This table summarises the elastic constant C33, elastic constant C13 and Poisson's ratio of 6 crystals of space group P6_3mc. The values are not measured but were calculated with r2SCAN+rVV10 in VASP.

| crystal | C33 (GPa) | C13 (GPa) | Poisson's ratio |
|---|---|---|---|
| ZrS2 | 34.9 | 9.8 | 0.2496 |
| TiS2 | 42.3 | 10.3 | 0.2475 |
| SnSe | 28.4 | 13.5 | 0.2567 |
| PbSe | 21.9 | 15.6 | 0.2859 |
| PbS2 | 29.2 | 18.4 | 0.2832 |
| PtS2 | 33.8 | 22.2 | 0.2511 |

- Of the crystals listed, PbSe has the highest Poisson's ratio, at 0.2859, and TiS2 the lowest Poisson's ratio, at 0.2475.
- Crystals with a higher elastic constant C33 tend, on the whole, to have a lower Poisson's ratio.
- One departure concerns PbS2 and SnSe. With an elastic constant C33 of 29.2 GPa, PbS2 exceeds SnSe (28.4 GPa), while its Poisson's ratio, at 0.2832, is higher than that of SnSe, at 0.2567.